Computed maximum gap near the Fermi level and maximum atomic spin moment for point defects in crystals that contain sulfur

I calculated the maximum gap near the Fermi level and maximum atomic spin moment of 11 point defects in crystals that contain sulfur with PBEsol in SIESTA 5.4.2, and the table below lists the results. Geometries: relaxed earlier with r2SCAN, then kept fixed for these calculations.

```
crystal     crystal structure                        defect  max. gap near the Fermi level (eV)  max. spin moment of an atom (μB)
Cu2ZnSnS4                 I-4    Mo-doped, cell of 40 atoms                                0.21                              1.46
Rb4MoS4                 P-43m   S vacancy, cell of 35 atoms                                0.32                              1.61
SnS                      Pnma    Ni-doped, cell of 32 atoms                                0.47                              1.10
InS                      Pnnm    Mn-doped, cell of 32 atoms                                0.62                              3.98
HgS                    P3_221    As-doped, cell of 24 atoms                                0.77                              0.55
Rb2TiCu2S4           P4_2/mcm                       6.25% P                                1.21                              0.40
ZnS                    P6_3mc    As-doped, cell of 32 atoms                                1.22                              0.57
Zn3Al2S6                   R3    As-doped, cell of 33 atoms                                1.41                              0.65
KYS2                     R-3m     P-doped, cell of 52 atoms                                1.75                              0.50
CsGaS2                   C2/c  Ga vacancy, cell of 31 atoms                                2.08                              0.46
CaSO4                    Cmcm    In-doped, cell of 48 atoms                                3.70                              0.51
```

I get the smallest maximum atomic spin moment for Rb2TiCu2S4 with 6.25% P (0.40 μB) and the largest maximum atomic spin moment for Mn-doped InS (3.98 μB). The maximum gap near the Fermi level and the maximum atomic spin moment tend to move in opposite directions in this table, although a few rows break the pattern. In-doped CaSO4 and Rb2TiCu2S4 with 6.25% P do not fit the trend: maximum gap near the Fermi level 3.70 eV against 1.21 eV, yet maximum atomic spin moment 0.51 μB against 0.40 μB, so the maximum atomic spin moment of In-doped CaSO4 is larger.